## Table of Poisson's ratio, longitudinal speed of sound, maximum zone-centre phonon frequency without LO shift and volume per atom for crystals that contain oxygen

MACE calculations with MACE-MPA-0+D3(BJ) gave the Poisson's ratio, longitudinal speed of sound, maximum zone-centre phonon frequency without LO shift and volume per atom of the 10 crystals that contain oxygen tabulated below.

```
crystal    structure  Poisson's ratio  longitudinal speed of sound (km/s)  max. phonon at Γ, no LO shift (cm⁻¹)  volume per atom (Å³)
Cu3AgO2         R-3m             0.47                                3.87                                607.22                 13.92
CaZn3O4         R-3m             0.35                                6.36                                536.23                 10.83
SnCO4            I-4             0.34                                3.57                                915.55                 12.82
Sc2GaInO6      P-6m2             0.33                                7.05                                690.14                 12.19
ScGa3O6           R3             0.32                                7.21                                655.15                 10.28
LuGaO3           R3c             0.31                                5.40                                636.19                 11.33
ScAlGa2O6         R3             0.30                                7.90                                683.91                  9.90
Ge2CO6            C2             0.29                                5.75                                970.28                 11.43
YNbO4           P2_1             0.28                                6.34                                735.97                 12.23
NaTeHO4       P2_1/c             0.21                                2.90                               2594.65                 13.79
```

Maximum zone-centre phonon frequency without LO shift and Poisson's ratio tend to run opposite ways: a higher maximum zone-centre phonon frequency without LO shift mostly means a lower Poisson's ratio. The tendency fails for SnCO4 compared with LuGaO3: maximum zone-centre phonon frequency without LO shift 915.55 cm⁻¹ against 636.19 cm⁻¹, yet Poisson's ratio 0.34 against 0.31, so its Poisson's ratio is higher despite its higher maximum zone-centre phonon frequency without LO shift. Cu3AgO2 has the highest Poisson's ratio in the table (0.47), NaTeHO4 the lowest Poisson's ratio (0.21).